# Computed density of states near the Fermi level, maximum atomic spin moment and degree of spin polarisation near the Fermi level of selected crystals that contain vanadium

We calculated the density of states near the Fermi level, maximum atomic spin moment and degree of spin polarisation near the Fermi level of 12 crystals that contain vanadium with r2SCAN, using VASP 6.6.1. The results are collected in the table. We took the crystal structures from an earlier relaxation with PBEsol. Unlike the other columns, the mean atomic mass is taken from the formula, not from the calculations.

```
crystal            DOS within 0.2 eV of the Fermi level (states/eV per atom)  mean atomic mass (u)  max. spin moment of an atom (μB)  degree of spin polarisation (%)
V6NiSi (Pm-3)                                                          1.095                 49.05                             0.354                            33.28
BaVSO2 (Pmm2)                                                          0.240                 50.47                             1.002                            98.55
VPb2BiO6 (P4/mmm)                                                      0.080                 77.03                             1.020                            43.18
ScVHg (I4mm)                                                           0.580                 98.83                             1.148                            31.08
NbVO4 (P-4m2)                                                          0.078                 34.64                             1.808                            72.06
VAlO3 (R-3)                                                            0.182                 25.18                             1.843                           100.00
LaYV2O6 (P-3m1)                                                        0.351                 42.57                             1.862                            99.97
ZrVIrSi2 (I-4m2)                                                       0.394                 78.11                             1.930                            68.90
VCrO4 (Cmmm)                                                           0.312                 27.82                             2.502                           100.00
LuVHg (I4mm)                                                           0.383                142.17                             2.806                            41.30
VMnSbAs (P3m1)                                                         0.561                 75.64                             3.269                            19.91
VFeRu2 (Heusler)                                                       0.372                 77.23                             3.301                            28.16
```

Crystals with a higher degree of spin polarisation near the Fermi level mostly have a lower mean atomic mass. Compare LuVHg with VMnSbAs. The degree of spin polarisation near the Fermi level of LuVHg is higher (41.30 % against 19.91 %), while its mean atomic mass is higher (142.17 u against 75.64 u), contrary to the tendency. The mean degree of spin polarisation near the Fermi level is 85.63 % for the 6 crystals that contain oxygen and 37.11 % for all others.